The table below holds calculated values of Young's modulus, formation energy, elastic constant C11 and elastic constant C12 for 17 crystals of space group R3. All of them come from MACE-MPA-0 runs in MACE 0.3.16.

```
crystal,Young's modulus (GPa),formation energy (eV/atom),C11 (GPa),C12 (GPa)
Mg2ZrSiO6,215.94,-2.9817,318,128.61
LaScAlGaO6,217.72,-3.0762,316,136.76
Co3WSi3Ge,233.93,-0.3328,308,139.83
Mg2Zn2Ge3SnO12,177.27,-1.9700,302,131.63
Al4Ni3Pt,193.04,-0.7310,260,114.05
Ca2TiGeO6,152.76,-2.8226,259,120.00
Y2ScInO6,164.36,-3.1766,257,132.70
Ni3PdSi4,140.41,-0.4132,244,134.33
LaRu2BiO6,105.36,-1.6748,244,165.22
Pt4SbAs7,163.15,-0.4954,213,84.46
TiAlBi2O6,113.60,-2.1952,210,121.47
La5YO9,82.34,-3.5962,186,117.10
Al3GaS6,103.78,-0.8726,160,74.99
RbLiNb2O6,48.20,-2.5865,142,63.74
InSnPS6,54.86,-0.1638,95,49.19
Ga5SbAs4P2,56.20,-0.2420,82,42.43
Mg6TeSeS4,40.06,-1.2856,70,43.28
```

In most pairs of crystals, the one with the higher elastic constant C12 also has the higher elastic constant C11. LaRu2BiO6 breaks the pattern relative to Mg2ZrSiO6. Its elastic constant C12 is higher (165.22 GPa against 128.61 GPa), and still its elastic constant C11 is lower (244 GPa against 318 GPa). A further counterexample comes from Ni3PdSi4 and Al4Ni3Pt. The elastic constant C12 of Ni3PdSi4 (134.33 GPa) exceeds that of Al4Ni3Pt (114.05 GPa), yet Ni3PdSi4 has an elastic constant C11 of 244 GPa, which is lower than the 260 GPa of Al4Ni3Pt. Of all entries, LaRu2BiO6 reaches the highest elastic constant C12 (165.22 GPa), while Ga5SbAs4P2 stays at the lowest (42.43 GPa). The 3 crystals that contain sulfur have a mean elastic constant C12 of 55.82 GPa, the others one of 116.59 GPa.